This brief covers 6 crystals of space group R3m. Their band gap, effective hole mass and effective electron mass, as listed in the table, were calculated with revPBE in FLEUR MaX-R8.1. The crystal structures had been relaxed beforehand with PBE. The mean atomic mass column follows from the formulas and is not an outcome of the calculations.

```
crystal  mean atomic mass (u)  band gap (eV)  hole mass (mₑ)  electron mass (mₑ)
Al2AsP                   40.0           1.47            0.29                 0.3
Y2ZnO4                   43.9           2.41            2.60                 0.4
LuTlSeS                 122.6           1.19            0.30                 1.0
GaBP2                    35.6           0.54            0.27                 0.3
LaTlSeS                 113.6           1.99            0.42                 0.9
YTlSeS                  101.1           1.48            0.32                 1.4
```

The table shows a tendency for effective electron mass and mean atomic mass to increase together: where the effective electron mass is larger, the mean atomic mass is mostly higher. The tendency does not hold for YTlSeS and LuTlSeS. Although YTlSeS has a larger effective electron mass (1.4 mₑ, against 1.0 mₑ for LuTlSeS), its mean atomic mass of 101.1 u is lower than the 122.6 u of LuTlSeS. A mean effective electron mass of 1.1 mₑ is found for the 3 entries that contain sulfur, as against 0.3 mₑ for the others.